Calculations with GFN1-xTB, run in tblite, provide the outward shift of the neighbours and maximum shift of a host atom of the 17 point defects in crystals that contain phosphorus listed below.

```
crystal    crystal structure                                                                        defect  mean outward shift of neighbours (Å)  max. shift of a host atom (Å)
Al2Ga3P5                 R3m                             Ga-on-Al antisite (site 2 of 2), cell of 30 atoms                                 0.061                          0.062
AlGaInP3                P3m1                             Al-on-Ga antisite (site 1 of 2), cell of 36 atoms                                −0.059                          0.068
Ga2AsP                 P-4m2                                            Ga-on-P antisite, cell of 32 atoms                                 0.062                          0.150
InP                rock salt                                            In-on-P antisite, cell of 32 atoms                                 0.182                          0.182
B3AsP2                  Pmm2                                     B vacancy (site 3 of 4), cell of 23 atoms                                −0.172                          0.187
Al4SbAs2P                 Pm                                            P-on-Sb antisite, cell of 32 atoms                                −0.201                          0.232
GaInAsP                 P3m1                    In-on-Ga antisite (next to 1 As and 3 P), cell of 32 atoms                                 0.147                          0.236
GaP                 wurtzite  P-on-Ga antisite, −1.5% biaxial strain in the (0001) plane, cell of 36 atoms                                 0.014                          0.239
Al2InAsP2               P3m1                    As-on-Al antisite (next to 3 As and 1 P), cell of 54 atoms                                 0.118                          0.296
B2PN                   P-4m2                                                   B vacancy, cell of 31 atoms                                −0.020                          0.308
BP                     I-4m2    P-on-B antisite, +1.5% biaxial strain in the (001) plane, cell of 32 atoms                                 0.317                          0.317
AlGa2As2P               P3m1                            As-on-Ga antisite (next to 4 As), cell of 24 atoms                                 0.165                          0.338
In2AsP                 I-42d                                            P-on-In antisite, cell of 32 atoms                                −0.342                          0.357
Al4As3P                 Pmm2                    As-on-Al antisite (next to 2 As and 2 P), cell of 32 atoms                                 0.112                          0.445
B8PN7                     Cm                               P-on-B antisite (site 4 of 8), cell of 48 atoms                                 0.281                          0.476
In6P5N                  C222                                     P vacancy (site 1 of 3), cell of 23 atoms                                −0.336                          0.537
Al3GaAsP3                R3m                                    P vacancy (next to 4 Al), cell of 31 atoms                                −0.340                          0.560
```

- Among the crystals in the table, the P vacancy in Al3GaAsP3 has the largest maximum shift of a host atom, at 0.560 Å, while the Ga-on-Al antisite in Al2Ga3P5 has the smallest, at 0.062 Å.
- No clear relation between the maximum shift of a host atom and the outward shift of the neighbours appears in this table.
- The P-on-Sb antisite in Al4SbAs2P and the In-on-Ga antisite in GaInAsP have nearly the same maximum shift of a host atom, 0.232 Å and 0.236 Å, yet their outward shifts of the neighbours differ clearly, at −0.201 Å and 0.147 Å.
- The 3 crystals that contain nitrogen have a mean maximum shift of a host atom of 0.440 Å, compared with 0.262 Å for the others.